# Computed net spin moments per atom of crystals that contain palladium

We compute the net spin moments per atom of 6 crystals that contain palladium with PBEsol, using SIESTA, and collect the results in the table. A relaxation with r2SCAN precedes these calculations and fixes the structures. The mean atomic mass does not come from the calculations but follows from the formula.

```
crystal,mean atomic mass (u),net moment per atom (μB)
Ni4PdPt2 (R3m),104,0.5
Ni6PdPt (Pmm2),82,0.6
CoNi12PdPt2 (Fmm2),79,0.7
Fe2PdPt5 (I4/mmm),149,1.1
Fe3Pd3Pt2 (P-4m2),110,1.4
MnCo5Pd2 (I4/mmm),70,1.6
```

The net spin moment per atom ranges from 0.5 μB for Ni4PdPt2 to 1.6 μB for MnCo5Pd2. The net spin moment per atom does not follow the mean atomic mass in any clear way here. The 3 crystals that contain nickel have a mean net spin moment per atom of 0.6 μB, the others one of 1.4 μB.